Let's look at 6 crystals of space group Cmcm. We use VASP 6.6.1 with PBE to calculate their density, mean nearest-neighbour distance, electronic permittivity and static permittivity, and the table sums them up.

| crystal | density (g/cm³) | mean nearest-neighbour distance (Å) | electronic relative permittivity | static relative permittivity |
|---|---|---|---|---|
| K2AgP | 3.10 | 2.9157 | 6.4 | 13 |
| Al2O3 | 4.02 | 1.8782 | 3.6 | 83 |
| Li4GeS2O2 | 2.54 | 2.0231 | 3.8 | 41 |
| LiTaO3 | 5.43 | 1.9177 | 3.2 | 9 |
| Li4GeO4 | 3.07 | 1.8623 | 3.0 | 7 |
| NaMgVO4 | 3.13 | 1.8400 | 3.4 | 13 |

If we compare any two crystals, the one with the higher electronic permittivity most often has the larger mean nearest-neighbour distance as well. Take Al2O3 and LiTaO3. The electronic permittivity of Al2O3 is higher, 3.6 against 3.2, but its mean nearest-neighbour distance, 1.8782 Å, is smaller than that of LiTaO3, 1.9177 Å. K2AgP has the largest mean nearest-neighbour distance in the table, 2.9157 Å, and NaMgVO4 has the smallest, 1.8400 Å.